Calculated band gaps of crystals of space group P3m1

The band gaps shown below were not measured but calculated, with WC in SIESTA, for 9 crystals of space group P3m1. The geometry of each crystal was taken from a previous relaxation, which used LDA as its method. The values of mean atomic mass are not outcomes of the calculations but follow from the formula of each crystal.

| crystal | mean atomic mass (u) | band gap (eV) |
|---|---|---|
| AlGa2N3 | 34.7 | 2.63 |
| ScGa2N3 | 37.7 | 2.41 |
| AlGa2P3 | 43.2 | 1.41 |
| MgZn3O4 | 35.6 | 1.35 |
| Ga2InN3 | 49.4 | 0.47 |
| ZrHf2Nb3N6 | 67.6 | 0.00 |
| Ga2SbN3 | 50.5 | 0.00 |
| NbW2C2N | 83.1 | 0.00 |
| Ga2BiN3 | 65.1 | 0.00 |

In most cases, the crystal with the larger band gap of a pair is also the one whose mean atomic mass is lower, so one property tends to fall as the other rises. The comparison of ScGa2N3 with MgZn3O4 goes against the trend. Although ScGa2N3 has the larger band gap of the two, 2.41 eV rather than 1.35 eV, its mean atomic mass is higher: 37.7 u against 35.6 u.